# Table of formation energy and volume per atom for crystals that contain platinum

MACE-MPA-0 calculations in MACE supply the formation energy and volume per atom for the 12 crystals that contain platinum of this table.

```
crystal          structure  formation energy (eV/atom)  volume per atom (Å³)
AlNiCuPt              P4mm                       -0.35                 13.06
LaPt2Si2            I4/mmm                       -1.04                 18.44
MnFeCo2Ni2Pt2       P4/mmm                       -0.13                 12.78
Cs2Pd2PtS4            Fmmm                       -0.78                 28.63
Co2Pt3Ru2Si2Ge2       P3m1                       -0.22                 14.89
Pt2Ir2Si3Ge             Pm                       -0.64                 15.20
TiPtSi2             Pmn2_1                       -0.57                 14.34
GaFeNiPt             F-43m                       -0.28                 13.65
Al2CuPt3            P4/mmm                       -0.78                 14.35
Ni3Pt                Fm-3m                        0.04                 12.35
TiPt4Si3                Pm                       -0.68                 15.81
TiPtSi                Pnma                       -1.02                 15.04
```

- The highest formation energy is found for Ni3Pt and the lowest for LaPt2Si2, with 0.04 eV/atom and -1.04 eV/atom.
- Crystals with a higher formation energy tend to have a smaller volume per atom, though not in every case.
- Compared with Al2CuPt3, Pt2Ir2Si3Ge has the higher formation energy (-0.64 eV/atom against -0.78 eV/atom) and still the larger volume per atom (15.20 Å³ against 14.35 Å³).
- A mean formation energy of -0.18 eV/atom holds for the 4 crystals that contain nickel, and one of -0.72 eV/atom for the others.